### Point defects in crystals that contain scandium: change in volume per atom and distance to the site's neighbours

Take 9 point defects in crystals that contain scandium. Their change in volume per atom and distance to the site's neighbours were worked out with PET-OMAD-S in UPET, and that is what the table shows.

```
crystal    crystal structure                                             defect  change in volume (%)  mean distance to neighbours (Å)
Sc3InN2             P6_3/mmc                                              25% P                  8.17                            2.504
Sc2C               CdI2 type                                           11.1% Ge                  4.45                            2.550
LuSc2N3                P-3m1                                            16.7% C                  1.92                            2.309
Sc4Ge3                 I-43d                                           8.33% Sn                  1.47                            2.930
YSc2Al2N5                R3m                                            6.67% C                  0.86                            2.284
ScAl3                 P4/mmm  16.7% Ge, −1.5% biaxial strain in the (001) plane                  0.27                            2.872
Y4ScAs5                 I4/m                         Ti-doped, cell of 40 atoms                 -0.94                            2.713
ScTlS2              P6_3/mmc                         Ca-doped, cell of 32 atoms                 -1.52                            2.947
Sc                       fcc                         Zn-doped, cell of 27 atoms                 -1.94                            3.154
```

Zn-doped Sc comes out with the largest distance to the site's neighbours in the table, 3.154 Å, while YSc2Al2N5 with 6.67% C has the smallest, 2.284 Å. On the whole, the larger the distance to the site's neighbours, the smaller the change in volume per atom, as a rule rather than without fail. Compare Sc2C with 11.1% Ge with YSc2Al2N5 with 6.67% C. The distance to the site's neighbours is larger for Sc2C with 11.1% Ge (2.550 Å against 2.284 Å), but the change in volume per atom of Sc2C with 11.1% Ge is larger (4.45 % against 0.86 %). Comparing Sc4Ge3 with 8.33% Sn with Ti-doped Y4ScAs5 gives another case that breaks the pattern, since Sc4Ge3 with 8.33% Sn has the larger distance to the site's neighbours, 2.930 Å compared with 2.713 Å, and yet its change in volume per atom of 1.47 % is larger than the -0.94 % of Ti-doped Y4ScAs5. Of the crystals here, 3 contain nitrogen. Their mean distance to the site's neighbours is 2.366 Å, against 2.861 Å for the others.